For this table I ran UPET with PET-OMAD-S on 9 films with (11-20) faces and took their mean nearest-neighbour distance and surface energy from the output.

```
crystal           crystal structure   film  mean nearest-neighbour distance (Å)  surface energy (J/m²)
HfVWC3(11-20)                  P3m1  4.7 Å                                 2.07                  3.252
ZrHfN2(11-20)                 P-6m2  7.9 Å                                 2.14                  2.533
MgScGaO4(11-20)                 R3m  6.7 Å                                 1.92                  1.228
MgS2(11-20)                    R-3m  5.9 Å                                 2.22                  0.665
Mg2Zn3S5(11-20)                 R3m  3.9 Å                                 2.28                  0.442
CsCd4P3(11-20)                 R-3m  4.3 Å                                 2.62                  0.409
In3SbAs2(11-20)                P3m1  4.4 Å                                 2.64                  0.408
Sn2SbBr(11-20)                P-6m2  8.5 Å                                 2.95                  0.378
SnPb4TeS4(11-20)                R3m  4.2 Å                                 2.71                  0.244
```

As far as I can see, mean nearest-neighbour distance tends to drop as surface energy rises in this set. One case that goes against this is HfVWC3(11-20) and MgScGaO4(11-20): HfVWC3(11-20) has the higher surface energy of the two (3.252 J/m² against 1.228 J/m²), yet its mean nearest-neighbour distance of 2.07 Å is larger than the 1.92 Å of MgScGaO4(11-20). The spread in surface energy is set by HfVWC3(11-20), at 3.252 J/m², and SnPb4TeS4(11-20), at 0.244 J/m².